**Table of density and volume per atom for crystals of space group I-4m2**

This table holds calculated density and volume per atom for 9 crystals of space group I-4m2. The method is r2SCAN, the unnamed program. Unlike the other columns, the mean atomic mass comes from the formula alone.

```json
[
  {"crystal": "ZnSe", "density (g/cm³)": 5.3, "volume per atom (Å³)": 22.8, "mean atomic mass (u)": 72.18},
  {"crystal": "GaB2As3", "density (g/cm³)": 5.3, "volume per atom (Å³)": 16.4, "mean atomic mass (u)": 52.68},
  {"crystal": "Ga3AsN2", "density (g/cm³)": 5.9, "volume per atom (Å³)": 14.6, "mean atomic mass (u)": 52.02},
  {"crystal": "BAs", "density (g/cm³)": 5.2, "volume per atom (Å³)": 13.7, "mean atomic mass (u)": 42.87},
  {"crystal": "BP", "density (g/cm³)": 3.0, "volume per atom (Å³)": 11.7, "mean atomic mass (u)": 20.89},
  {"crystal": "B3As2N", "density (g/cm³)": 5.0, "volume per atom (Å³)": 10.9, "mean atomic mass (u)": 32.71},
  {"crystal": "AlN", "density (g/cm³)": 3.3, "volume per atom (Å³)": 10.4, "mean atomic mass (u)": 20.49},
  {"crystal": "SiC", "density (g/cm³)": 3.2, "volume per atom (Å³)": 10.3, "mean atomic mass (u)": 20.05},
  {"crystal": "BN", "density (g/cm³)": 3.5, "volume per atom (Å³)": 5.9, "mean atomic mass (u)": 12.41}
]
```

At 5.9 g/cm³, the density of Ga3AsN2 is the highest in the table. At 3.0 g/cm³, that of BP is the lowest. Mean atomic mass and density tend to rise together, with a higher mean atomic mass mostly paired with a higher density. BP and BN run against this: BP has the higher mean atomic mass (20.89 u against 12.41 u), yet its density is lower (3.0 g/cm³ against 3.5 g/cm³). Density equals mean atomic mass divided by volume per atom. The atoms of BP are heavier than those of BN, but the volume per atom is larger still (11.7 Å³ against 5.9 Å³), so BP is less dense. In the series BN 3.5 g/cm³, BP 3.0 g/cm³, BAs 5.2 g/cm³, one element moves down its group, but the density does not change in one direction throughout.